## Table of density and volume per atom for crystals that contain scandium

The table covers 19 crystals that contain scandium. Their density and volume per atom were obtained from calculations with PBE in VASP 6.6.1. No calculation is involved in the mean atomic mass. It is fixed by the formula.

```
crystal	density (g/cm³)	volume per atom (Å³)	mean atomic mass (u)
Sc2GaSbAs2 (P4mm)	5.2	22.8	72
ScW3 (Cu3Au type)	14.3	17.4	149
CaMgSc3 (cubic perovskite)	2.1	31.3	40
ScAl7N8 (P3m1)	3.2	11.1	22
Sc2AlN2 (P6mm)	2.9	16.8	29
ScAl7N8 (Fmm2)	3.5	10.4	22
Sc2GeSe (Pmmm)	2.9	34.4	60
ScAl3F (P4_2/mcm)	1.7	28.3	29
Sc3Be (Cu3Au type)	3.0	20.1	36
LuSc (WC type)	6.8	26.9	110
ScF6 (P6/mmm)	2.9	12.9	23
Sc2As3Se3 (R-3m)	5.2	21.8	69
ScTa3F (P4mm)	10.9	18.4	121
ScSbSe3 (cubic perovskite)	5.0	27.0	81
Sc3Cu2 (Pm-3m)	3.7	23.8	52
ScAl2 (CdI2 type)	2.8	19.3	33
ScAlSbP3 (P-6m2)	3.9	20.6	48
ScSbSe3 (P6/mmm)	4.2	31.7	81
Sc4Al (I4/m)	3.1	22.3	41
```

In the table, ScAl3F has the lowest density, 1.7 g/cm³, and ScW3 the highest, 14.3 g/cm³. Across the table, mean atomic mass and density largely rise together. CaMgSc3 has a higher mean atomic mass than ScAl7N8 (P3m1), 40 u against 22 u, but a lower density, 2.1 g/cm³ against 3.2 g/cm³. This runs against the trend. CaMgSc3 is less dense than ScAl7N8 (P3m1) although its atoms are heavier, since each atom occupies more volume, 31.3 Å³ against 11.1 Å³. A further exception: Sc2GeSe has the higher mean atomic mass (60 u against 22 u for ScAl7N8 (Fmm2)), yet its density is lower (2.9 g/cm³ against 3.5 g/cm³). Sc2GeSe has the heavier atoms but is the less dense of the two, because they take up more room: 34.4 Å³ per atom against 10.4 Å³ for ScAl7N8 (Fmm2).